The defect formation energy and gap between filled and empty levels of point defects in crystals that contain antimony

The following table summarises calculated defect formation energy and gap between filled and empty levels for 17 point defects in crystals that contain antimony, obtained with PBE+D3(BJ) in GPAW.

```
crystal       crystal structure                                                                               defect  defect formation energy (eV)  gap between filled and empty levels (eV)
Sb4S4I3Br                    Pm                                      I-on-S antisite (site 3 of 4), cell of 24 atoms                         1.138                                     0.000
Sb2Te3                     R-3m          Te-on-Sb antisite, −1% biaxial strain in the (0001) plane, cell of 35 atoms                         1.067                                     0.000
AgSbBr4                    P2/m                                                     O interstitial, cell of 25 atoms                        -0.277                                     0.885
Sb2S3                      R-3m  S vacancy (3-fold site), −0.5% biaxial strain in the (0001) plane, cell of 34 atoms                         0.911                                     0.393
BiSbSe2                    P3m1                                    Se-on-Bi antisite (site 2 of 3), cell of 36 atoms                         1.829                                     0.000
Sb2Te2O                    C2/m                                    Sb-on-Te antisite (site 2 of 2), cell of 30 atoms                         0.762                                     0.000
BiSb3Te4S2                  R3m                                           S vacancy (next to 3 Sb), cell of 29 atoms                         1.689                                     0.039
Sb2TeSe2                    R3m                                    Sb-on-Se antisite (3-fold site), cell of 35 atoms                         0.974                                     0.000
BiSbTe3                    R-3m                                                  Bi-on-Sb antisite, cell of 30 atoms                        -0.263                                     0.093
Sb2Se3                     Pnma                                    Se-on-Sb antisite (6-fold site), cell of 40 atoms                         0.795                                     0.000
BiSb3Te3S3                   Cm                                                    Te interstitial, cell of 31 atoms                         1.202                                     0.190
BiSbSe3                     R3m        Bi-on-Sb antisite, −0.5% biaxial strain in the (0001) plane, cell of 35 atoms                        -0.326                                     0.031
Sb6Te8Se                     Cm                                           Te vacancy (site 5 of 8), cell of 29 atoms                         1.499                                     0.111
Sb2Te2Se                   R-3m          Te-on-Se antisite, +2% biaxial strain in the (0001) plane, cell of 35 atoms                         0.407                                     0.083
BiSb3Te5S                    Cm                                           Te vacancy (site 3 of 5), cell of 29 atoms                         1.405                                     0.175
Bi2Sb2Te3Se3               C2/m                                    Bi-on-Te antisite (3-fold site), cell of 30 atoms                         0.596                                     0.000
BiSb3Te4Se2                 R3m                                    Sb-on-Te antisite (site 2 of 4), cell of 30 atoms                         0.868                                     0.000
```

The defect formation energy ranges from -0.326 eV for the Bi-on-Sb antisite in BiSbSe3 to 1.829 eV for the Se-on-Bi antisite in BiSbSe2. Within this set, the defect formation energy of a crystal gives little indication of its gap between filled and empty levels. Separating the table into the 5 crystals that contain sulfur and the rest gives mean values of the defect formation energy of 1.269 eV and 0.661 eV respectively.

All defects considered here are neutral. Their energies are given for atoms exchanged with the pure elements.